**A table of bulk modulus, Grüneisen parameter, volume per atom and entropy at 298 K for crystals of space group P-43m**

Using PET-OMAD-S in UPET 0.3.1, we calculated the bulk modulus, Grüneisen parameter, volume per atom and entropy at 298 K of 8 crystals of space group P-43m, and the results are listed below.

```
crystal   bulk modulus (GPa)  Grüneisen parameter at 300 K  volume per atom (Å³)  entropy at 298 K (J/(K·mol of atoms))
Al3BAs4                   78                         0.603                20.400                                  25.72
In3BP4                    80                         0.743                21.163                                  27.43
In4As3P                   56                         0.643                27.521                                  37.43
Mg3ZnS4                   60                         0.522                21.696                                  27.32
Zn4SeS3                   72                         0.769                19.969                                  31.13
Be4Te3S                   63                         0.961                19.968                                  24.21
Mg3ZnTe4                  37                         0.490                31.951                                  39.77
Mg3ZnSe4                  49                         0.523                25.183                                  34.81
```

At the top end of the Grüneisen parameter range sits Be4Te3S with 0.961, and at the bottom end sits Mg3ZnTe4 with 0.490. In most cases, the crystals with a larger Grüneisen parameter show a smaller volume per atom. Counterexample: In4As3P, Grüneisen parameter 0.643, volume per atom 27.521 Å³, against Mg3ZnS4, Grüneisen parameter 0.522, volume per atom 21.696 Å³. The Grüneisen parameter is larger for In4As3P, the volume per atom larger. Moving one element down its group gives the series Mg3ZnS4 0.522, Mg3ZnSe4 0.523, Mg3ZnTe4 0.490. Here the Grüneisen parameter neither rises nor falls steadily. Of the crystals listed, 3 contain magnesium. Their mean Grüneisen parameter is 0.512, while the others have a mean of 0.744.